### A table of computed density and volume per atom for crystals that contain gold

We calculated the density and volume per atom of 17 crystals that contain gold with PBE. The runs were done in VASP 6.6.1. The table below collects the results.

| crystal | density (g/cm³) | volume per atom (Å³) |
|---|---|---|
| AuB3P3 (Pm) | 4.611 | 16.584 |
| NaSc2AuO4 (C2/m) | 5.410 | 14.345 |
| AuSbO4 (C2/c) | 6.092 | 17.386 |
| In2AgAuI2N2 (C2) | 6.734 | 25.163 |
| YMgAuPb (F-43m) | 9.069 | 23.682 |
| GaIn2Au3Sb2 (Pmm2) | 9.324 | 25.239 |
| Sc2Au2Sn (P4/mbm) | 9.618 | 20.805 |
| Cu3Ag3Au2Sn4 (P2/m) | 9.795 | 19.538 |
| CuAgAu2Sn2 (Cmcm) | 11.154 | 19.919 |
| LaAlInAu3 (P2/m) | 11.158 | 21.618 |
| Cu3Au (Fm-3m) | 11.788 | 13.650 |
| InAu2Sb (P4/mmm) | 11.854 | 22.082 |
| FeAu (R-3m) | 13.721 | 15.297 |
| Cu2AuPt (F-43m) | 14.608 | 14.753 |
| Au2Pb (cubic Laves) | 14.937 | 22.276 |
| Au3Bi (Pmmn) | 15.487 | 21.441 |
| AuPt (CsCl type) | 19.415 | 16.766 |

The volume per atom spans from 13.650 Å³ for Cu3Au to 25.239 Å³ for GaIn2Au3Sb2. The density and the volume per atom show no clear relation in this table. The density follows from two quantities, the mean atomic mass and the volume per atom. Their ratio, in u per Å³, is converted to g/cm³ by a factor of 1.6605. The density barely separates Cu3Au (11.788 g/cm³) from InAu2Sb (11.854 g/cm³). The volume per atom does, with 13.650 Å³ against 22.082 Å³. We separate the 4 crystals that contain indium from the rest. Their mean volume per atom is 23.526 Å³, against 18.188 Å³ for the others.